Table of bulk modulus, shear modulus, Debye temperature and mean nearest-neighbour distance for crystals of space group R3m

Listed here are 16 crystals of space group R3m with their bulk modulus, shear modulus, Debye temperature and mean nearest-neighbour distance, as calculated with PET-MAD-S 1.6 in UPET.

| crystal | bulk modulus (GPa) | shear modulus (GPa) | elastic Debye temperature (K) | mean nearest-neighbour distance (Å) |
|---|---|---|---|---|
| ZrTi2Ta2N5 | 239 | 120 | 531.80 | 2.16 |
| ZrTaNb2N4 | 238 | 99 | 480.31 | 2.20 |
| GaBSbAs | 81 | 58 | 386.77 | 2.22 |
| Al5As3P2 | 72 | 42 | 430.71 | 2.41 |
| Al3B2Sb3As2 | 69 | 40 | 348.18 | 2.37 |
| Ga3In2As4N | 69 | 37 | 302.46 | 2.34 |
| Al5In2As5P2 | 67 | 37 | 348.21 | 2.45 |
| Al3GaInAs5 | 64 | 36 | 328.76 | 2.47 |
| Al7Sb2As4P | 63 | 36 | 354.90 | 2.47 |
| Ga3In2Sb4P | 47 | 25 | 232.49 | 2.61 |
| In4SbAs2P | 54 | 25 | 230.17 | 2.63 |
| AlInBiP | 51 | 23 | 219.57 | 2.60 |
| SnPb3Te2Se2 | 41 | 21 | 172.98 | 3.13 |
| Na2Zr3Cl8 | 33 | 14 | 239.86 | 2.65 |
| NaAgBrCl | 34 | 12 | 190.51 | 2.83 |
| Cd2AsCl | 34 | 11 | 168.57 | 2.60 |

Where one crystal has a higher shear modulus than another, its Debye temperature is usually higher too. Compare Al3B2Sb3As2 and Al7Sb2As4P. Although the shear modulus of Al3B2Sb3As2 (40 GPa) is higher than that of Al7Sb2As4P (36 GPa), the Debye temperature of Al3B2Sb3As2 (348.18 K) is lower than that of Al7Sb2As4P (354.90 K). I find the highest Debye temperature for ZrTi2Ta2N5 and the lowest for Cd2AsCl, at 531.80 K and 168.57 K respectively. Averaged over the 3 crystals that contain nitrogen, the Debye temperature comes to 438.19 K, against 280.90 K for the rest.